The table lists 6 crystals of four elements. For each one it gives the minimum direct gap and minimum optical phonon frequency. All values were calculated with rVV10 in the unnamed code.

```
crystal     structure  minimum direct gap (eV)  min. optical phonon at Γ (cm⁻¹)
SrPbPCl          Pmm2                     1.04                              -32
SrPbPBr          Pmm2                     1.01                              -31
Hf2Sn2SeS7       P3m1                     1.09                               17
Zr2Sn2SeS7       P3m1                     1.07                               19
H2C11OF4          P-1                     1.93                               35
H2C4SN         P2_1/c                     2.80                               36
```

In most cases, the crystal with the higher minimum optical phonon frequency also has the larger minimum direct gap. The tendency does not hold for SrPbPBr and SrPbPCl. With -31 cm⁻¹ against -32 cm⁻¹, SrPbPBr has the higher minimum optical phonon frequency, but with 1.01 eV against 1.04 eV, its minimum direct gap is smaller. The minimum optical phonon frequency ranges from -32 cm⁻¹ for SrPbPCl up to 36 cm⁻¹ for H2C4SN.

Look for negative numbers among the phonon frequencies. Each one stands for an imaginary frequency. Its presence means this form of the crystal is not stable.